Below are 10 crystals of space group C2 with their minimum direct gaps. The values come from PBE+D3(BJ) calculations run in GPAW 26.7.0. Before these calculations, the structures had been relaxed with PBE. The mean atomic mass is taken from the formula of each crystal. It is not a result of the calculations.

```
crystal      mean atomic mass (u)  minimum direct gap (eV)
K2Hg3Ge2Te8                123.07                    0.705
K2Hg3Ge2Se8                 97.13                    1.429
K2Hg3Ge2S8                  72.11                    2.057
Al2B3Sb5                    69.52                    1.301
Al2B3As5                    46.10                    1.621
Al7As4P3                    41.53                    1.703
SnSiO4                      35.13                    2.895
SiGeO4                      27.45                    4.228
Si2GeO6                     24.98                    4.789
AlGaN2O8                    21.06                    4.280
```

The minimum direct gap mostly runs against the mean atomic mass. A higher mean atomic mass usually comes with a smaller minimum direct gap. Compare K2Hg3Ge2S8 with Al2B3As5. With 72.11 u against 46.10 u, K2Hg3Ge2S8 has the higher mean atomic mass. Its minimum direct gap, however, is larger, at 2.057 eV against 1.621 eV. The minimum direct gap ranges from 0.705 eV for K2Hg3Ge2Te8 to 4.789 eV for Si2GeO6. The mean minimum direct gap is 4.048 eV for the 4 crystals that contain oxygen and 1.469 eV for all others. Down the group, the minimum direct gap falls at each step: K2Hg3Ge2S8 2.057 eV, K2Hg3Ge2Se8 1.429 eV, K2Hg3Ge2Te8 0.705 eV.